For this report, 16 crystals of three elements were studied. Their maximum atomic spin moments, as calculated with LDA in SIESTA 5.4.2, are shown in the table. For the relaxation of the crystal structures, PBEsol was used, a different method from the one behind these values. The column with the mean atomic mass follows from the formula alone and is not a calculated result.

| crystal | structure | max. spin moment of an atom (μB) | mean atomic mass (u) |
|---|---|---|---|
| NbMoO5 | Amm2 | 0.00 | 38 |
| V6NiSi | Pm-3 | 0.00 | 49 |
| CoNiB | Fmmm | 0.35 | 43 |
| HgRu4Pb | P-6m2 | 0.70 | 135 |
| Co4BC | I422 | 0.79 | 43 |
| TaVSe5 | Pmc2_1 | 1.07 | 90 |
| CoNiCu2 | Imm2 | 1.41 | 61 |
| CoNiPd | P3m1 | 1.75 | 75 |
| LiCrS2 | C2/m | 2.54 | 31 |
| Fe2Ni9Pt | Cmmm | 2.71 | 70 |
| MnCo4Ni3 | P-4m2 | 2.76 | 58 |
| FeNi3Pt4 | P4mm | 2.91 | 127 |
| KFeCl3 | Pnma | 3.46 | 40 |
| KFeF3 | P4/mmm | 3.56 | 30 |
| MnPtSb | P-43m | 3.88 | 124 |
| Na6MnCl8 | Fm-3m | 4.58 | 32 |

The 3 crystals that contain manganese have a mean maximum atomic spin moment of 3.74 μB, while the others have a mean maximum atomic spin moment of 1.63 μB. For this set of crystals, the maximum atomic spin moment does not follow the mean atomic mass in any obvious way.